Results for crystals of space group P-6m2: longitudinal speed of sound, transverse speed of sound and formation energy

For 10 crystals of space group P-6m2, the longitudinal speed of sound, transverse speed of sound and formation energy were calculated with PET-OMAD-S, using UPET. The results are given in the table below.

| crystal | longitudinal speed of sound (km/s) | transverse speed of sound (km/s) | formation energy (eV/atom) |
|---|---|---|---|
| In2Ag3Au3 | 3.28 | 1.35 | -0.104 |
| Pd2TeSe | 3.93 | 1.24 | -0.319 |
| Pt6RhIr | 4.24 | 1.78 | 0.086 |
| BaAlGe | 4.35 | 2.68 | -0.485 |
| Hf2Be2AlSb | 4.66 | 2.64 | -0.221 |
| TaNbIr6 | 5.25 | 2.92 | -0.659 |
| Os7Re | 5.47 | 3.16 | -0.030 |
| VW3N4 | 6.27 | 3.28 | -0.616 |
| V4AsPC2 | 7.90 | 4.63 | -0.717 |
| VMo3N4 | 7.94 | 4.30 | -0.770 |

The longitudinal speed of sound ranges from 3.28 km/s for In2Ag3Au3 to 7.94 km/s for VMo3N4. In most cases, a higher transverse speed of sound goes together with a higher longitudinal speed of sound. Comparing In2Ag3Au3 with Pd2TeSe shows an exception. The transverse speed of sound of In2Ag3Au3 is higher (1.35 km/s against 1.24 km/s), while its longitudinal speed of sound is lower (3.28 km/s against 3.93 km/s). The mean longitudinal speed of sound is 7.37 km/s for the 3 crystals that contain vanadium, and 4.45 km/s for all the others.